Here are the change in volume per atom, substitution energy and distance to the site's neighbours of 10 antimony-doped crystals that contain selenium. None of these values is taken from experiment: each comes from my own PET-OMAD-S calculation in UPET.

\begin{tabular}{lrrrrr}
\hline
crystal & crystal structure & defect & change in volume (\%) & substitution energy (eV) & mean distance to neighbours (Å) \\
\hline
SnPbTeSe & R3m & Sb-doped, cell of 28 atoms & -0.63 & 0.843 & 3.07 \\
CdPbTeSe & R3m & Sb-doped, cell of 28 atoms & -0.34 & 1.111 & 3.04 \\
Sn3TeSe2 & P-3m1 & Sb-doped, cell of 24 atoms & -1.17 & 0.734 & 3.04 \\
Ge2SnTe2Se & P3m1 & Sb-doped, cell of 24 atoms & 0.15 & 0.924 & 2.94 \\
HgSn2Pb3Se6 & P-1 & Sb-doped, cell of 36 atoms & -0.19 & 0.669 & 2.92 \\
Pb2SeS & R-3m & Sb-doped, +1.5\% biaxial strain in the (0001) plane, cell of 28 atoms & -0.87 & 0.968 & 2.85 \\
SnPbSeS & R3m & Sb-doped, cell of 28 atoms & -0.56 & 0.941 & 2.85 \\
Hg4Te3Se & P-43m & Sb-doped, cell of 32 atoms & 0.78 & 0.875 & 2.71 \\
Se & C2 & Sb-doped, +2\% biaxial strain in the (11-20) plane, cell of 24 atoms & 0.77 & -0.244 & 2.71 \\
Cd3HgSe2S2 & Pmm2 & Sb-doped, cell of 32 atoms & 1.92 & 1.751 & 2.69 \\
\hline
\end{tabular}

Crystals with a larger change in volume per atom mostly have a smaller distance to the site's neighbours. The tendency does not hold for Sb-doped CdPbTeSe and Sb-doped Pb2SeS: although the change in volume per atom of Sb-doped CdPbTeSe (−0.34 %) is larger than that of Sb-doped Pb2SeS (−0.87 %), the distance to the site's neighbours of Sb-doped CdPbTeSe (3.04 Å) is larger than that of Sb-doped Pb2SeS (2.85 Å). I average the distance to the site's neighbours separately: 2.96 Å for the 5 crystals that contain tin, and 2.80 Å for the rest.

For these neutral defects, the energies assume that atoms are exchanged with the pure elements.